Calculations with mBJ in VASP gave the minimum direct gaps of 6 crystals that contain cadmium shown in the table. The calculations use structures previously relaxed with PBE. Mean atomic mass is derived from the formula, not from the calculations.

```
crystal   structure  minimum direct gap (eV)  mean atomic mass (u)
Cd2HgO3          Cm                      0.7                  78.9
Cd4Se3S          Cm                      2.0                  89.8
Cd3SiO5      P4/nmm                      2.8                  49.5
In2CdO4      spinel                      2.9                  58.0
Be4CdSe5      I-4m2                      3.2                  54.3
Cd2SO4         P2/c                      3.4                  45.8
```

A larger minimum direct gap mostly goes with a lower mean atomic mass. Cd4Se3S departs from the tendency relative to Cd2HgO3: minimum direct gap 2.0 eV against 0.7 eV, mean atomic mass 89.8 u against 78.9 u. Its mean atomic mass is thus higher although its minimum direct gap is larger. The largest minimum direct gap in the table is that of Cd2SO4 (3.4 eV), the smallest that of Cd2HgO3 (0.7 eV).